Crystals of space group I4_1/amd: calculated effective electron mass and refractive index

The effective electron mass and refractive index of 9 crystals of space group I4_1/amd are listed below. They were computed with VASP, using PBEsol.

<table>
<tr><th>crystal</th><th>electron mass (mₑ)</th><th>long-wavelength refractive index</th></tr>
<tr><td>BSbO4</td><td>0.3</td><td>2.13</td></tr>
<tr><td>LiScO2</td><td>0.7</td><td>2.08</td></tr>
<tr><td>NaScO2</td><td>0.7</td><td>2.05</td></tr>
<tr><td>MgCrO4</td><td>1.5</td><td>2.05</td></tr>
<tr><td>SnO2</td><td>0.2</td><td>2.05</td></tr>
<tr><td>LiYO2</td><td>0.5</td><td>1.96</td></tr>
<tr><td>MgMoO4</td><td>1.5</td><td>1.90</td></tr>
<tr><td>MgWO4</td><td>1.6</td><td>1.85</td></tr>
<tr><td>NaReO4</td><td>3.1</td><td>1.59</td></tr>
</table>

At the top of the range in refractive index stands BSbO4, with 2.13. At the bottom stands NaReO4, with 1.59. The table shows an inverse link. A higher refractive index mostly comes with a smaller effective electron mass. The tendency fails for LiScO2 and SnO2. Of the two, LiScO2 has the higher refractive index, with 2.08 against 2.05. But the effective electron mass of LiScO2 is larger: 0.7 mₑ against 0.2 mₑ. MgCrO4 is another exception. Its refractive index is higher than that of LiYO2, at 2.05 against 1.96. Yet its effective electron mass is larger, at 1.5 mₑ against 0.5 mₑ. Along MgCrO4 2.05, MgMoO4 1.90, MgWO4 1.85, one element is replaced by the next one down its group. Each step lowers the refractive index.